# A table of minimum direct gaps for crystals that contain tin

For 13 crystals that contain tin, the following table gives the minimum direct gaps as calculated with r2SCAN0 in VASP 6.6.1. Before these calculations, all structures were relaxed with PBE. Unlike the other columns, the mean atomic mass needs no calculation: it comes straight from the formula.

| crystal | minimum direct gap (eV) | mean atomic mass (u) |
|---|---|---|
| K2SnTe3 (Cmce) | 2.469 | 96.62 |
| SnO2 (rutile) | 3.706 | 50.24 |
| SnO2 (Pbcn) | 3.746 | 50.24 |
| TiSnPb2O6 (Pmm2) | 4.189 | 67.70 |
| Sn2CO6 (C222) | 4.473 | 38.38 |
| Na2SnCl6 (Fm-3m) | 4.628 | 41.93 |
| SrSnO3 (cubic perovskite) | 4.714 | 50.87 |
| TiSnPb2O6 (I4/m) | 4.734 | 67.70 |
| Tl2SnCl6 (Fm-3m) | 4.744 | 82.24 |
| HfSnPb2O6 (P4mm) | 4.838 | 80.76 |
| Cs2SnCl6 (Fm-3m) | 4.972 | 66.36 |
| HfSi2SnO8 (I-4m2) | 5.487 | 40.11 |
| SiGeSnO6 (P2) | 5.657 | 35.05 |

Knowing the mean atomic mass of a crystal here tells you little about its minimum direct gap. Of all the crystals in the table, SiGeSnO6 has the largest minimum direct gap at 5.657 eV, while K2SnTe3 has the smallest minimum direct gap at 2.469 eV.